**Computed elastic constant C44 and shear modulus across crystals that contain mercury**

For 15 crystals that contain mercury, the elastic constant C44 and shear modulus were calculated with PBEsol using GPAW 26.7.0. The results are given below. These calculations do not establish whether all of the crystals can be made. Some of them exist only on paper.

```
crystal             C44 (GPa)  shear modulus (GPa)
ZrHg3 (Cu3Au type)       50.8                   33
BeHgS2 (P3m1)            28.0                   29
Mg3Hg (Cu3Au type)       26.2                   19
GaAuHg2Te4 (I-4)         24.0                   16
Cd3HgTe4 (P-43m)         20.4                   14
ZnHgSeS (P3m1)           18.0                   20
CdHgS2 (P3m1)            14.0                   16
MgHg2S3 (P3m1)           13.9                   16
Cd2Hg2SeS3 (P3m1)        13.6                   16
BaHgAsF (P4/nmm)         12.7                   18
MgBeHg2Te4 (P3m1)        12.4                   15
Hg6TeS5 (P31m)           12.4                   15
KHgSb (P6_3/mmc)          9.5                   15
Li2HgI4 (P-42m)           7.9                    5
Cs4HgP2 (R-3m)            4.6                    6
```

The elastic constant C44 and the shear modulus generally rise together across the table. Cd3HgTe4 and BaHgAsF run against this tendency: Cd3HgTe4 has the higher elastic constant C44 (20.4 GPa against 12.7 GPa), yet its shear modulus is lower (14 GPa against 18 GPa). Of the crystals listed, ZrHg3 has the highest elastic constant C44 (50.8 GPa) and Cs4HgP2 the lowest elastic constant C44 (4.6 GPa).